# Young's modulus, minimum direct gap and bulk modulus across crystals that contain hafnium

The numbers below are calculated, not measured. They give Young's modulus, minimum direct gap and bulk modulus for 6 crystals that contain hafnium, from rVV10 runs in the unnamed code.

\begin{tabular}{lrrrr}
\hline
crystal & structure & Young's modulus (GPa) & minimum direct gap (eV) & bulk modulus (GPa) \\
\hline
HfSeS & Cm & 58.74 & 0.84 & 37 \\
HfPtS4 & P2/m & 57.49 & 0.90 & 41 \\
HfSe2 & CdI2 type & 57.44 & 1.36 & 36 \\
ZrHf2Se4S2 & Cm & 57.42 & 1.24 & 36 \\
HfSnSeS3 & P3m1 & 52.11 & 1.17 & 37 \\
HfZnGe2O5 & P3m1 & 41.79 & 0.24 & 51 \\
\hline
\end{tabular}

If you sort by bulk modulus, the minimum direct gap mostly drops as you go. A higher bulk modulus tends to mean a smaller minimum direct gap. Compare HfPtS4 with HfSeS. HfPtS4 has a higher bulk modulus (41 GPa against 37 GPa). Its minimum direct gap, though, is larger: 0.90 eV against 0.84 eV.